None of the values below were measured. The density and volume per atom of these 8 crystals that contain palladium were calculated with CHGNet 0.3.0 in the chgnet package. No calculation was needed for the mean atomic mass, which the formula determines. A word of caution: calculations like these do not show that each crystal can be made, and some have never existed outside of paper.

| crystal | structure | density (g/cm³) | volume per atom (Å³) | mean atomic mass (u) |
|---|---|---|---|---|
| AgPd | P4/mmm | 10.7 | 16.60 | 107.1 |
| ZrHfPdPtSi2 | Pmc2_1 | 10.5 | 16.49 | 104.6 |
| Pd4S | P-42_1c | 9.9 | 15.37 | 91.5 |
| MgPd3 | Cu3Au type | 9.1 | 15.69 | 85.9 |
| CoCu2Pd3Sn6 | P-3m1 | 8.6 | 19.57 | 101.5 |
| Pd4SiGe3 | P2_1/m | 8.6 | 16.22 | 84.0 |
| LaGa3Pd2 | P6/mmm | 8.2 | 18.90 | 93.5 |
| Co3CuPd4O8 | R-3m | 7.5 | 10.94 | 49.6 |

Where the mean atomic mass is higher, the volume per atom is mostly larger too. AgPd and CoCu2Pd3Sn6 go against this tendency. AgPd has the higher mean atomic mass (107.1 u against 101.5 u), yet its volume per atom is smaller than that of CoCu2Pd3Sn6: 16.60 Å³ compared with 19.57 Å³.

ZrHfPdPtSi2 and LaGa3Pd2 break the pattern too: ZrHfPdPtSi2 has the higher mean atomic mass of the two (104.6 u against 93.5 u), yet its volume per atom of 16.49 Å³ is smaller than the 18.90 Å³ of LaGa3Pd2. Looking at volume per atom alone, CoCu2Pd3Sn6 leads with 19.57 Å³, and Co3CuPd4O8 trails with 10.94 Å³.